Data for crystals with the rock-salt structure: volume per atom and elastic constant C12

The table lists the volume per atom and elastic constant C12 of 10 crystals with the rock-salt structure, calculated with PET-OMAD-S in UPET 0.3.1.

```
crystal,volume per atom (Å³),C12 (GPa)
BeO,5.9,173.99
CdO,13.0,104.84
CdSe,22.3,37.20
TiSi,15.9,30.38
AgI,26.8,29.22
ScSe,19.6,28.78
YSb,28.6,19.79
LuSe,22.0,15.81
BaTe,41.9,8.63
KI,43.0,4.42
```

KI has the largest volume per atom in the table, 43.0 Å³. The smallest is that of BeO, 5.9 Å³. Crystals with a higher elastic constant C12 tend to have a smaller volume per atom. The trend does not hold for CdSe relative to ScSe: elastic constant C12 37.20 GPa against 28.78 GPa, volume per atom 22.3 Å³ against 19.6 Å³. The crystal with the higher elastic constant C12 thus has the larger volume per atom.